The table below lists the minimum optical phonon frequency, maximum zone-centre phonon frequency without LO shift and formation energy of 9 crystals that contain gold, all calculated with MACE-MPA-0 in MACE 0.3.16.

```
crystal,min. optical phonon at Γ (cm⁻¹),"max. phonon at Γ, no LO shift (cm⁻¹)",formation energy (eV/atom)
Ag2AuSn (F-43m),72.42,109.6,-0.04
AlNiAu (I-4m2),144.20,238.8,-0.07
AlNi2AuSb2 (R3m),58.15,232.5,-0.24
Rb5AuSb2 (R-3m),31.86,164.7,-0.44
MgAlAu2 (P6_3/mmc),36.43,268.6,-0.49
Ca2AuAs (Heusler),77.84,166.9,-0.97
Cs2InAuBr6 (I4/mmm),-32.74,208.3,-1.23
K2MnAuCl6 (P-3m1),-88.32,239.6,-1.28
Rb2MnAuCl6 (P-3m1),-79.03,233.2,-1.31
```

Minimum optical phonon frequency and formation energy broadly go together here: a higher minimum optical phonon frequency usually comes with a higher formation energy. Compare Ca2AuAs and AlNi2AuSb2. Although Ca2AuAs has the higher minimum optical phonon frequency (77.84 cm⁻¹, with 58.15 cm⁻¹ for AlNi2AuSb2), its formation energy is lower, at −0.97 eV/atom against −0.24 eV/atom. The formation energy is highest for Ag2AuSn (−0.04 eV/atom) and lowest for Rb2MnAuCl6 (−1.31 eV/atom). Negative frequencies in the phonon table stand for imaginary frequencies, which means the structure is not stable in this form.